Table 1 lists the degree of spin polarisation near the Fermi level, maximum atomic spin moment and density of states near the Fermi level of 12 crystals that contain nickel. I calculated all values with rSCAN in VASP. The structures used here had been relaxed with PBE in advance.

| crystal | structure | degree of spin polarisation (%) | max. spin moment of an atom (μB) | DOS within 0.2 eV of the Fermi level (states/eV per atom) |
|---|---|---|---|---|
| La2AlNiO6 | R-3 | 100.0 | 0.998 | 0.286 |
| MnNi6Pt | P4/mmm | 69.0 | 3.690 | 1.043 |
| MnFeNi2 | C2/m | 68.1 | 3.439 | 0.940 |
| MnCo2Ni | I4/mmm | 63.8 | 3.617 | 0.786 |
| Co2NiPt | I4/mmm | 63.5 | 2.054 | 0.774 |
| Ni4PdPt | R-3m | 61.3 | 0.861 | 1.430 |
| Ni2PdPt | P4mm | 61.3 | 0.865 | 0.956 |
| FeCoNi2 | Cmmm | 59.5 | 3.000 | 0.627 |
| InCo2Ni | I4/mmm | 56.8 | 1.839 | 0.774 |
| FeNiGe2 | Pmc2_1 | 48.5 | 1.971 | 0.543 |
| Mn2NiAu | P4/mmm | 39.6 | 3.996 | 0.493 |
| Na2CoNiO4 | P-3m1 | 9.4 | 2.585 | 0.880 |

Of the crystals in the table, Ni4PdPt has the highest density of states near the Fermi level, 1.430 states/eV per atom, and La2AlNiO6 has the lowest, 0.286 states/eV per atom. The degree of spin polarisation near the Fermi level and the density of states near the Fermi level show no consistent relation across these crystals. Splitting the table, the 4 crystals that contain platinum average 1.051 states/eV per atom in density of states near the Fermi level, while the others average 0.666 states/eV per atom.